## Computed electron affinity and minimum direct gap of films that contain oxygen

For 7 films that contain oxygen we compute the electron affinity and minimum direct gap with HSE06@PBE in GPAW 26.7.0. The table gives the values. We first relax all structures with PBE and then run the calculations on them.

```
crystal        crystal structure                    film  electron affinity (eV)  minimum direct gap (eV)
BaO(110)               rock salt                  11.9 Å                    0.99                    3.035
LaAlO3(100)               I4/mcm                   5.4 Å                    1.51                    5.390
ZrO2(100)               I4_1/amd                  10.1 Å                    2.06                    5.910
BaSrO2(11-20)               R-3m                   5.7 Å                    1.50                    2.284
LiNbO3(10-11)                R-3                   8.7 Å                    2.99                    5.602
LuGa3O6(0001)                  –  9 Å, Lu at the surface                    1.17                    3.310
SiO2(100)                 rutile                  19.0 Å                    3.37                    6.392
```

Sorting by electron affinity, we find that the minimum direct gap mostly rises along with it. A comparison of BaSrO2(11-20) and BaO(110) runs against this tendency. BaSrO2(11-20) has the larger electron affinity of the two (1.50 eV against 0.99 eV), while its minimum direct gap (2.284 eV) is smaller than that of BaO(110) (3.035 eV). Among the crystals, SiO2(100) reaches the largest minimum direct gap with 6.392 eV, while BaSrO2(11-20) shows the smallest minimum direct gap with 2.284 eV.